Net spin moments per atom across crystals that contain sulfur

Computed with HSE06 (VASP 6.6.1): net spin moments per atom for 11 crystals that contain sulfur. All structures had been relaxed with PBEsol before these runs. Only the mean atomic mass is not a calculated value. It follows from the formula.

| crystal | structure | net moment per atom (μB) | mean atomic mass (u) |
|---|---|---|---|
| MgMn3S4 | P-4m2 | 0.00 | 39.67 |
| CoCu2SiS4 | I-42m | 0.00 | 42.79 |
| Mn2S3 | R-3c | 0.00 | 41.21 |
| MnS | Cmc2_1 | 0.00 | 43.50 |
| Zr2HfTiS8 | Pmm2 | 0.01 | 55.44 |
| Ta4FeS8 | F-43m | 0.31 | 79.70 |
| CoS2 | Pnnm | 0.33 | 41.02 |
| NiSO4 | Cmcm | 0.33 | 25.79 |
| Cs2CoS2 | Ibam | 0.60 | 77.77 |
| Cr2CuTe2S2 | Cm | 0.80 | 69.55 |
| ZnCr2S4 | spinel | 0.86 | 42.52 |

There is no clear relation between the net spin moment per atom and the mean atomic mass in this table.